Table of effective electron mass and minimum direct gap for crystals of two elements

Below you'll find 6 crystals of two elements with their effective electron mass and minimum direct gap. These are calculated values. The method was PBEsol, run in GPAW 26.7.0 with local orbitals. The structures were not relaxed with the method used here. That step was done with r2SCAN.

```
crystal            electron mass (mₑ)  minimum direct gap (eV)
CdS (P6_3mc)                    0.109                    0.981
ZnS (P6_3mc)                    0.166                    2.034
MgS (P6_3mc)                    0.247                    3.217
BAs (zinc blende)               0.285                    3.407
BSb (zinc blende)               0.294                    3.013
BP (zinc blende)                0.297                    3.428
```

The largest effective electron mass belongs to BP, with 0.297 mₑ. The smallest belongs to CdS, with 0.109 mₑ. Crystals with a larger effective electron mass mostly have a larger minimum direct gap as well. It is a tendency, not a strict rule. BSb is one case that doesn't fit. Its effective electron mass of 0.294 mₑ is larger than the 0.247 mₑ of MgS. Its minimum direct gap of 3.013 eV is smaller than the 3.217 eV of MgS. In the series BP 0.297 mₑ, BAs 0.285 mₑ, BSb 0.294 mₑ, one element moves down its group. The effective electron mass goes up at some steps and down at others. Averaged over the 3 crystals that contain sulfur, the effective electron mass is 0.174 mₑ. For the rest it is 0.292 mₑ.